Here we compare 10 crystals of space group Imm2 by their Poisson's ratio, minimum optical phonon frequency, Debye temperature and maximum zone-centre phonon frequency without LO shift. The values are not measured but calculated, with PET-OMAD-S in UPET 0.3.1.

| crystal | Poisson's ratio | min. optical phonon at Γ (cm⁻¹) | elastic Debye temperature (K) | max. phonon at Γ, no LO shift (cm⁻¹) |
|---|---|---|---|---|
| Al2Ga3Sb4As | 0.2701 | 45.13 | 261.2 | 335.70 |
| Ti3Al6CuPt2 | 0.2937 | 64.91 | 397.8 | 348.96 |
| Ti2RuMoN2 | 0.2959 | 162.52 | 562.3 | 612.45 |
| Zn5TeSe3S | 0.3025 | 46.59 | 270.4 | 289.41 |
| Zn7Se6S | 0.3034 | 40.33 | 280.1 | 308.18 |
| Zn3TeSeS | 0.3091 | 52.87 | 263.4 | 276.96 |
| CsRbGeI5Br | 0.3523 | 11.39 | 93.6 | 180.49 |
| ZnCd4Se2S3 | 0.3553 | 34.99 | 218.8 | 305.37 |
| MgCdHgTe3 | 0.3757 | 19.27 | 136.6 | 252.49 |
| Cd2HgS3 | 0.3767 | 32.67 | 191.3 | 287.51 |

Looking down the column for Debye temperature, we find the highest value for Ti2RuMoN2 (562.3 K) and the lowest for CsRbGeI5Br (93.6 K). As a rule, though not always, the crystals whose Debye temperature is higher are also those whose minimum optical phonon frequency is higher. Not every pair fits, however. For Zn7Se6S and Zn3TeSeS the Debye temperature is 280.1 K and 263.4 K, and the minimum optical phonon frequency is 40.33 cm⁻¹ and 52.87 cm⁻¹, so the higher Debye temperature here goes with the lower minimum optical phonon frequency.